The table gives calculated values for 6 crystals of space group R3m that contain chlorine. It shows the effective hole mass, effective electron mass and lattice parameter c. We used rev-vdW-DF2 in VASP for all of them.

```json
[
  {"crystal": "GaInAsCl", "hole mass (mₑ)": 0.3, "electron mass (mₑ)": 0.5, "c (Å)": 24.7858},
  {"crystal": "AgBiPCl", "hole mass (mₑ)": 0.5, "electron mass (mₑ)": 0.3, "c (Å)": 20.9664},
  {"crystal": "AgBiNCl", "hole mass (mₑ)": 0.6, "electron mass (mₑ)": 0.4, "c (Å)": 20.5081},
  {"crystal": "AlInAsCl", "hole mass (mₑ)": 0.8, "electron mass (mₑ)": 0.5, "c (Å)": 24.4747},
  {"crystal": "YbGePCl", "hole mass (mₑ)": 0.8, "electron mass (mₑ)": 0.4, "c (Å)": 22.7683},
  {"crystal": "ScInAsCl", "hole mass (mₑ)": 1.2, "electron mass (mₑ)": 1.2, "c (Å)": 24.6212}
]
```

In most cases, a larger effective electron mass goes with a larger lattice parameter c. There may be exceptions. AgBiNCl and AgBiPCl go against this trend. The effective electron mass of AgBiNCl is larger (0.4 mₑ against 0.3 mₑ). But its lattice parameter c is smaller (20.5081 Å against 20.9664 Å). We split the table into two groups. The 3 crystals that contain indium have a mean lattice parameter c of 24.6272 Å. The others average 21.4143 Å. The largest lattice parameter c belongs to GaInAsCl, with 24.7858 Å. The smallest lattice parameter c belongs to AgBiNCl, with 20.5081 Å.